Defect formation energy and density of states near the Fermi level in cadmium vacancies

This table gives defect formation energy and density of states near the Fermi level for 6 cadmium vacancies, all values calculated with r2SCAN in GPAW 26.7.0.

```
crystal    crystal structure                        defect  defect formation energy (eV)  DOS within 0.4 eV of the Fermi level (states/eV per atom)
Na5Cd2As3             I4/mmm  Cd vacancy, cell of 29 atoms                         1.801                                                        0.4
CdAg               CsCl type  Cd vacancy, cell of 31 atoms                         0.900                                                        0.3
Na2CdPb                F-43m  Cd vacancy, cell of 31 atoms                         0.600                                                        0.2
CaCd3             Cu3Au type  Cd vacancy, cell of 31 atoms                         0.491                                                        0.5
Li2CdAu              Heusler  Cd vacancy, cell of 31 atoms                         0.450                                                        0.3
Zn5Cd                  P-6m2  Cd vacancy, cell of 23 atoms                        −0.195                                                        0.3
```

The Cd vacancy in Na5Cd2As3 has the highest defect formation energy in the table, at 1.801 eV, and the Cd vacancy in Zn5Cd the lowest, at −0.195 eV. The density of states near the Fermi level of these crystals shows no clear dependence on their defect formation energy. The energies refer to neutral defects and to the exchange of atoms with the pure elements.